Computed substitution energy, distance to the site's neighbours and change in volume per atom for iridium-doped crystals

The table covers 11 iridium-doped crystals. Each row gives the substitution energy, distance to the site's neighbours and change in volume per atom as calculated with PBE in VASP.

```
crystal    crystal structure                                                                defect  substitution energy (eV)  mean distance to neighbours (Å)  change in volume (%)
FeS2                    Pa-3                                            Ir-doped, cell of 24 atoms                       0.6                             2.35                 2.046
CoP3                    Im-3                                            Ir-doped, cell of 32 atoms                      −0.3                             2.33                 2.031
ScNiSb          half-Heusler                                            Ir-doped, cell of 24 atoms                       0.2                             2.70                 1.827
Al6Co5Ru              P4/mmm                                            Ir-doped, cell of 24 atoms                      −0.7                             2.55                 1.664
HfNi2            cubic Laves                                            Ir-doped, cell of 24 atoms                      −0.8                             2.53                 1.332
TiNiSn                 I-4m2  Ir-doped, +0.75% biaxial strain in the (001) plane, cell of 24 atoms                       0.0                             2.64                 1.097
Al2NiAgRu               I4mm                                            Ir-doped, cell of 25 atoms                      −0.8                             2.70                 0.192
Co3RhSi4                  R3  Ir-doped, +1.6% biaxial strain in the (0001) plane, cell of 32 atoms                       0.3                             2.63                 0.105
AlRu               CsCl type                                            Ir-doped, cell of 32 atoms                      −0.8                             2.61                 0.023
Cu3Pt             Cu3Au type                                            Ir-doped, cell of 32 atoms                       1.2                             2.62                −0.271
LuTaO4                  P2/c                                            Ir-doped, cell of 24 atoms                       8.8                             2.00                −0.475
```

In this table the distance to the site's neighbours and the substitution energy show no clear relation. Of these crystals, 4 contain nickel. Their mean distance to the site's neighbours is 2.64 Å, while the others have a mean of 2.44 Å. These are neutral defects, and the energies assume exchange of atoms with the pure elements.